Using the unnamed code, the maximum shift of a host atom, maximum gap near the Fermi level and defect formation energy were calculated at the PBEsol level for 13 point defects in crystals that contain strontium, and the values are summarised in the following table.

<table>
<tr><th>crystal</th><th>crystal structure</th><th>defect</th><th>max. shift of a host atom (Å)</th><th>max. gap near the Fermi level (eV)</th><th>defect formation energy (eV)</th></tr>
<tr><td>BaSr2Ti3O9</td><td>P-3m1</td><td>Ti vacancy (site 1 of 2), cell of 29 atoms</td><td>0.17</td><td>1.93</td><td>15.3</td></tr>
<tr><td>SrTa2O6</td><td>P4/mmm</td><td>Ta vacancy, cell of 35 atoms</td><td>1.52</td><td>1.35</td><td>14.8</td></tr>
<tr><td>SrTiO3</td><td>Amm2</td><td>Sr vacancy, cell of 39 atoms</td><td>0.12</td><td>1.97</td><td>8.8</td></tr>
<tr><td>SrLu2O4</td><td>Cmcm</td><td>Kr interstitial, cell of 29 atoms</td><td>1.88</td><td>2.12</td><td>7.0</td></tr>
<tr><td>Ba3Sr2Ta2Nb2O15</td><td>P3m1</td><td>O vacancy (site 2 of 5), cell of 23 atoms</td><td>0.17</td><td>2.36</td><td>6.3</td></tr>
<tr><td>Sr2MgB2S6</td><td>C2/m</td><td>Sr vacancy, cell of 32 atoms</td><td>1.06</td><td>1.80</td><td>5.4</td></tr>
<tr><td>Ba3SrMo4O16</td><td>P1</td><td>O vacancy (site 7 of 16), cell of 23 atoms</td><td>0.30</td><td>2.53</td><td>5.2</td></tr>
<tr><td>Sr2CrClO4</td><td>Pbcm</td><td>C interstitial, cell of 33 atoms</td><td>0.97</td><td>1.61</td><td>4.1</td></tr>
<tr><td>Sr3P2</td><td>P-3m1</td><td>Xe interstitial, cell of 31 atoms</td><td>0.13</td><td>0.46</td><td>2.2</td></tr>
<tr><td>SrCu2S2</td><td>I4/mmm</td><td>S-on-Cu antisite, cell of 45 atoms</td><td>0.51</td><td>1.02</td><td>1.8</td></tr>
<tr><td>Sr3TaAl3Si2O14</td><td>P321</td><td>O interstitial, cell of 47 atoms</td><td>0.53</td><td>4.29</td><td>1.2</td></tr>
<tr><td>BaSrCd4P4</td><td>C2/m</td><td>Ba interstitial, cell of 31 atoms</td><td>3.56</td><td>0.77</td><td>1.1</td></tr>
<tr><td>Sr3GeO5</td><td>P-43m</td><td>O interstitial, cell of 37 atoms</td><td>0.14</td><td>2.41</td><td>−0.3</td></tr>
</table>

The data show no consistent trend linking the maximum shift of a host atom to the maximum gap near the Fermi level. The O interstitial in Sr3TaAl3Si2O14 shows the largest maximum gap near the Fermi level (4.29 eV) and the Xe interstitial in Sr3P2 the smallest (0.46 eV). All defects are treated in the neutral charge state, with the elemental phases as the reservoirs for added or removed atoms.